### Computed degree of spin polarisation near the Fermi level, net spin moment per atom and density of states near the Fermi level for a set of crystals of three elements

This table summarises the degree of spin polarisation near the Fermi level, net spin moment per atom and density of states near the Fermi level of 11 crystals of three elements. Each value comes from a PBEsol calculation run in SIESTA 5.4.2. All structures were first relaxed with LDA and then used unchanged in the calculations.

```
crystal    structure  degree of spin polarisation (%)  net moment per atom (μB)  DOS within 0.2 eV of the Fermi level (states/eV per atom)
MnRhP4          P2/m                            29.64                     0.020                                                      0.307
TaMnGe4         C2/m                             8.96                     0.175                                                      0.383
TiVO4           Cmmm                            97.05                     0.166                                                      0.440
NbVO4          I-4m2                            89.80                     0.304                                                      0.588
TiNbO4         P-4m2                            81.56                     0.148                                                      0.704
Fe3NiB2         Fmm2                            15.07                     0.934                                                      0.758
FeCo5Pd2        P3m1                            54.52                     1.389                                                      0.893
CrCoAs        P4/nmm                            63.19                     0.702                                                      0.936
MnFe2Si      Heusler                            97.28                     0.754                                                      0.981
AlCo2Mo      Heusler                            12.94                     0.563                                                      1.049
Fe3Co2Pd2        R3m                            67.17                     1.702                                                      1.126
```

As a rule, though not in every case, the density of states near the Fermi level is higher where the net spin moment per atom is larger. For Fe3NiB2 and AlCo2Mo the pattern is reversed: Fe3NiB2 has the larger net spin moment per atom (0.934 μB vs 0.563 μB) but the lower density of states near the Fermi level (0.758 states/eV per atom vs 1.049 states/eV per atom).